A table of minimum direct gaps for crystals that contain lead

This table gathers calculated values of minimum direct gaps for 11 crystals that contain lead. The calculations used RPBE and were run in ABINIT 10.8.3. Before the calculations, the structures were relaxed using PBEsol. Mean atomic masses are taken from the chemical formulas rather than from the calculations.

```
crystal                    mean atomic mass (u)  minimum direct gap (eV)
PbTe (rock salt)                            167                     0.74
HfPbSO2 (Pmm2)                               90                     1.61
PbClF (P4/nmm)                               87                     3.68
BaHf2PbO6 (Pmm2)                             80                     3.83
SnPbO3 (cubic perovskite)                    75                     2.63
BaSn2PbO6 (Pmm2)                             68                     1.87
BaZr2PbO6 (Pmm2)                             62                     3.69
BaZr2PbO6 (P4/mmm)                           62                     3.57
SiPbO3 (cubic perovskite)                    57                     3.31
BaTi2PbO6 (Amm2)                             54                     2.52
BaTi2PbO6 (Pmm2)                             54                     2.25
```

We find no clear connection between the mean atomic mass and the minimum direct gap in this set. In the series BaTi2PbO6 (Pmm2) 2.25 eV, BaZr2PbO6 (Pmm2) 3.69 eV, BaHf2PbO6 3.83 eV, only one element changes, moving down its group, and the minimum direct gap increases every time.